Maximum zone-centre phonon frequency without LO shift, Poisson's ratio, band gap and effective hole mass in a set of crystals that contain selenium

The following table holds calculated values. It gives the maximum zone-centre phonon frequency without LO shift, Poisson's ratio, band gap and effective hole mass for 7 crystals that contain selenium. The calculations used rVV10 in VASP 6.6.1.

```
crystal,structure,"max. phonon at Γ, no LO shift (cm⁻¹)",Poisson's ratio,band gap (eV),hole mass (mₑ)
MgSc2Se4,R-3m,342,0.3818,1.4,1.36
Zn2Al2Se5,P-3m1,440,0.2974,0.4,0.60
Al2Se5,C2/m,428,0.2634,1.1,0.81
MoSe2,R3m,326,0.2482,0.8,0.95
MoSe2,P6_3/mmc,330,0.2450,0.8,0.97
MoTeSe,P6_3mc,301,0.2392,0.6,1.15
Hf2SeS3,Cm,311,0.2380,0.8,0.42
```

The table shows a tendency. The maximum zone-centre phonon frequency without LO shift mostly grows with the Poisson's ratio. MgSc2Se4 and Zn2Al2Se5 go against this tendency. The Poisson's ratio of MgSc2Se4 is higher, at 0.3818 against 0.2974. Yet its maximum zone-centre phonon frequency without LO shift is lower, at 342 cm⁻¹ against 440 cm⁻¹. The Poisson's ratio ranges from 0.2380 for Hf2SeS3 to 0.3818 for MgSc2Se4. 3 crystals in the table contain molybdenum. Their mean Poisson's ratio is 0.2441. The mean for the other crystals is 0.2952.